The volume per atom, Poisson's ratio and elastic constant C44 of crystals of two elements from calculation

Each of the 11 crystals of two elements in the table has been treated with PET-OMat-S in UPET, and the volume per atom, Poisson's ratio and elastic constant C44 given there are the results of these calculations.

| crystal | volume per atom (Å³) | Poisson's ratio | C44 (GPa) |
|---|---|---|---|
| LiH (rock salt) | 7.979 | 0.11 | 45 |
| SiC (P-6m2) | 11.121 | 0.11 | 109 |
| PtRu4 (I4/mmm) | 14.198 | 0.27 | 152 |
| Cu4Ag3 (I4/mmm) | 14.383 | 0.39 | 53 |
| Ta2Cu3 (I4/mmm) | 14.413 | 0.39 | 96 |
| CoW7 (Im-3m) | 15.617 | 0.31 | 145 |
| ScRu (CsCl type) | 16.561 | 0.35 | 37 |
| GeS (rock salt) | 20.097 | 0.25 | 23 |
| Si9Pb (R3m) | 22.099 | 0.25 | 40 |
| LaAl2 (cubic Laves) | 22.583 | 0.20 | 42 |
| InPb (CsCl type) | 29.977 | 0.42 | 16 |

Broadly speaking, volume per atom and elastic constant C44 move in opposite directions: the crystals whose volume per atom is larger mostly show a lower elastic constant C44. Counter to this trend, the volume per atom of CoW7 (15.617 Å³) is larger than that of LiH (7.979 Å³), and yet the elastic constant C44 of CoW7 (145 GPa) is higher than that of LiH (45 GPa). A further exception is provided by LaAl2 and ScRu. Although LaAl2 has the larger volume per atom (22.583 Å³ against 16.561 Å³), its elastic constant C44 is higher than that of ScRu (42 GPa against 37 GPa). No crystal in the table exceeds InPb in volume per atom (29.977 Å³), and none falls below LiH (7.979 Å³).